Computed density of states near the Fermi level and change in volume per atom for point defects in crystals that contain zirconium

The following table contains calculated density of states near the Fermi level and change in volume per atom for 13 point defects in crystals that contain zirconium. The calculations were done with r2SCAN in VASP.

| crystal | crystal structure | defect | DOS within 0.4 eV of the Fermi level (states/eV per atom) | change in volume (%) |
|---|---|---|---|---|
| ZrS | Pmmn | 25% Hf, +1% biaxial strain in the (100) plane | 0.548 | -1.786 |
| Zr3C2 | R-3c | 25% N | 0.597 | -1.711 |
| Zr5Pb3 | P6_3/mcm | 10% Hf | 0.653 | -0.439 |
| Zr2HfTi2N5 | Cm | O-doped, cell of 30 atoms | 0.368 | 0.095 |
| ZrHf3C2N2 | Pmm2 | 25% O | 0.209 | 0.310 |
| ZrNi4Sn | F-43m | Sb-doped, cell of 24 atoms | 0.774 | 0.377 |
| Zr2TaNbN4 | Pmm2 | Hf-doped, cell of 32 atoms | 0.329 | 0.521 |
| ZrHf2TiN4 | P2/m | 12.5% O | 0.311 | 0.664 |
| ZrTiCN | R3m | B-doped, cell of 32 atoms | 0.316 | 0.735 |
| ZrHf3N4 | P4/mmm | B-doped, cell of 32 atoms | 0.278 | 1.249 |
| Zr2Hf2CN3 | R-3m | Sn-doped, cell of 32 atoms | 0.269 | 1.824 |
| CaLi2ZrAs4 | P4mm | 25% Mg | 0.235 | 2.016 |
| Zr3MoC4 | R-3m | 25% B | 0.245 | 2.125 |

The change in volume per atom ranges from -1.786 % for ZrS with 25% Hf to 2.125 % for Zr3MoC4 with 25% B. In general, the density of states near the Fermi level is lower where the change in volume per atom is larger, though not in every case.

The tendency does not hold for B-doped ZrTiCN and ZrHf3C2N2 with 25% O. The change in volume per atom of B-doped ZrTiCN is larger (0.735 %, against 0.310 % for ZrHf3C2N2 with 25% O). Its density of states near the Fermi level is higher (0.316 states/eV per atom, against 0.209 states/eV per atom). A similar departure occurs for Sb-doped ZrNi4Sn relative to ZrS with 25% Hf: the change in volume per atom is larger for Sb-doped ZrNi4Sn (0.377 % versus -1.786 %), but the density of states near the Fermi level is higher for Sb-doped ZrNi4Sn (0.774 states/eV per atom versus 0.548 states/eV per atom).